## Computed bulk modulus, Young's modulus and formation energy of crystals of space group R-3m

Below are bulk modulus, Young's modulus and formation energy for 12 crystals of space group R-3m. Every value comes from PET-OMat-S calculations done in UPET.

```
crystal    bulk modulus (GPa)  Young's modulus (GPa)  formation energy (eV/atom)
FeCo2Ni                 142.5                    147                      0.0333
Al2Co2Cu                130.6                    145                      0.0159
Cu3Pd2                  149.9                    146                     -0.0321
Sc2Fe17C3               127.6                    172                     -0.0880
Al2NiCu5                141.5                     92                     -0.1976
TaMo3N4                 313.5                    187                     -0.3181
Mg6BiAs3                 42.2                     48                     -0.3524
TiCrC2                  230.4                    399                     -0.3735
Hf2Ti4C5                195.8                    240                     -0.7035
Zr3TaC4                 238.4                    418                     -0.8783
Hf3Si3N8                230.5                    337                     -1.0814
Sc6InN7                 191.3                    321                     -1.6400
```

- The highest bulk modulus in the table belongs to TaMo3N4 (313.5 GPa), the lowest bulk modulus to Mg6BiAs3 (42.2 GPa).
- Set side by side, Young's modulus and bulk modulus mostly move in the same direction, a higher Young's modulus going with a higher bulk modulus.
- Not every pair follows the tendency. The Young's modulus of TiCrC2 is higher than that of TaMo3N4 (399 GPa versus 187 GPa), while its bulk modulus of 230.4 GPa is lower than the 313.5 GPa of TaMo3N4.
- Also off the trend are Sc2Fe17C3 and Cu3Pd2. The Young's modulus of Sc2Fe17C3 is higher (172 GPa against 146 GPa), while its bulk modulus is lower than that of Cu3Pd2 (127.6 GPa against 149.9 GPa).
- The 3 crystals that contain nitrogen have a mean bulk modulus of 245.1 GPa, against 155.4 GPa for the rest.